# Calculated change in volume per atom and distance to the site's neighbours of point defects in crystals that contain boron

This step of the workflow collects the change in volume per atom and distance to the site's neighbours of 8 point defects in crystals that contain boron, each calculated with r2SCAN using VASP.

| crystal | crystal structure | defect | change in volume (%) | mean distance to neighbours (Å) |
|---|---|---|---|---|
| V5SiB2 | I4/mcm | 25% C | -1.460 | 1.8830 |
| TaGe2B | P3m1 | P-doped, cell of 36 atoms | -0.500 | 2.0205 |
| AlBN2 | R3m | Si-doped, cell of 32 atoms | 5.865 | 2.0313 |
| B3Sb2As | P3m1 | 25% C | -9.921 | 2.0400 |
| AlB3N4 | P-4m2 | 16.7% Hg | 16.724 | 2.0564 |
| GaB2As3 | Imm2 | 25% C | -0.454 | 2.1028 |
| BP | wurtzite | 2.78% Sn | 2.584 | 2.3315 |
| LaBC | I4mm | Lu-doped, cell of 24 atoms | -2.912 | 2.7619 |

The change in volume per atom ranges from -9.921 % for B3Sb2As with 25% C to 16.724 % for AlB3N4 with 16.7% Hg. In this table, the distance to the site's neighbours and the change in volume per atom show no clear relation to each other.